Calculated change in volume per atom and distance to the site's neighbours of point defects in crystals that contain tin

Listed here are 10 point defects in crystals that contain tin together with their change in volume per atom and distance to the site's neighbours, which were computed with rev-vdW-DF2 using VASP.

```
crystal     crystal structure                      defect  change in volume (%)  mean distance to neighbours (Å)
TaSnSe2S2                  Pm   P-doped, cell of 24 atoms                 −0.63                            2.581
PtSiSnC                   R3m                      25% As                 −3.26                            2.073
Sn3Se4S2                P-3m1  As-doped, cell of 36 atoms                 −1.03                            2.738
NbW2SnS8                P-6m2  Se-doped, cell of 36 atoms                  0.65                            2.603
ZrSn3S8                  C2/m                    6.25% Sb                  5.79                            2.724
ZnSnPb2O5                P3m1   N-doped, cell of 36 atoms                 −1.64                            2.170
PtSn2SeS5                P3m1                      25% Sb                  0.40                            2.703
TiSn2Se2S4               P3m1                    12.5% Al                 −1.33                            2.521
GeSnTeSe               Pmn2_1                    12.5% Sb                 −0.63                            3.149
HfSnS4                   P3m1  Sc-doped, cell of 24 atoms                 −1.60                            2.570
```

The change in volume per atom is largest for ZrSn3S8 with 6.25% Sb, at 5.79 %, and smallest for PtSiSnC with 25% As, at −3.26 %. The distance to the site's neighbours and the change in volume per atom tend to rise together: where the distance to the site's neighbours is larger, the change in volume per atom is mostly larger too. The tendency does not hold for every pair. As-doped Sn3Se4S2 has the larger distance to the site's neighbours (2.738 Å against 2.603 Å for Se-doped NbW2SnS8), yet its change in volume per atom of −1.03 % is smaller than that of Se-doped NbW2SnS8, at 0.65 %. For the 7 crystals that contain sulfur, the mean change in volume per atom comes to 0.32 %, and for the others to −1.84 %.